Here are 7 crystals that contain titanium with their Debye temperature and mean nearest-neighbour distance. The values come from MACE-MPA-0 calculations run in MACE.

| crystal | structure | elastic Debye temperature (K) | mean nearest-neighbour distance (Å) |
|---|---|---|---|
| HfTi2N3 | P-3m1 | 638.7 | 2.163 |
| TiFeNi3Pt3 | P-4m2 | 379.3 | 2.623 |
| TiFe2Pd | P4mm | 350.2 | 2.568 |
| TiNbPd14 | Cmmm | 333.8 | 2.758 |
| Ti2Cr2CN3 | Cmm2 | 727.1 | 2.020 |
| Ti2CrCN2 | P3m1 | 833.8 | 2.063 |
| Ba2LaTi3O8 | P4/mmm | 489.5 | 2.161 |

As a rule, a higher Debye temperature goes along with a smaller mean nearest-neighbour distance in this table, though it doesn't hold for every pair. HfTi2N3 and Ba2LaTi3O8 go against it. The Debye temperature of HfTi2N3 is higher than that of Ba2LaTi3O8 (638.7 K and 489.5 K), but the mean nearest-neighbour distance of HfTi2N3 is larger: 2.163 Å compared with 2.161 Å.